Crystals of space group Pm-3 that contain molybdenum: formation energy, mean nearest-neighbour distance and density

For 11 crystals of space group Pm-3 that contain molybdenum we give the formation energy, mean nearest-neighbour distance and density. All values were computed with PET-MAD-S 1.6 using UPET 0.3.1.

```
crystal  formation energy (eV/atom)  mean nearest-neighbour distance (Å)  density (g/cm³)
Nb7Mo                        0.0272                                 2.67            8.624
W7Mo                         0.1276                                 2.60           17.778
PtIrMo6                     -0.0916                                 2.55           12.974
IrMo7                        0.0009                                 2.55           11.535
AlGaMo6                     -0.2185                                 2.54            9.212
RhIrMo6                     -0.0544                                 2.54           11.845
AlMo6Ge                     -0.2082                                 2.54            9.265
AlMo6Sn                     -0.1014                                 2.53            9.420
AlMo6Si                     -0.2929                                 2.52            8.779
AlPtMo6                     -0.2405                                 2.51           10.816
AlIrMo6                     -0.2232                                 2.50           10.845
```

The extremes of mean nearest-neighbour distance are Nb7Mo with 2.67 Å and AlIrMo6 with 2.50 Å. Where the formation energy is higher, the mean nearest-neighbour distance is mostly larger too.

AlMo6Sn and AlGaMo6 go against this: AlMo6Sn has the higher formation energy (-0.1014 eV/atom against -0.2185 eV/atom), yet its mean nearest-neighbour distance is smaller (2.53 Å against 2.54 Å). The series AlMo6Si 2.52 Å, AlMo6Ge 2.54 Å, AlMo6Sn 2.53 Å varies one element down a group, yet the mean nearest-neighbour distance shows no steady trend.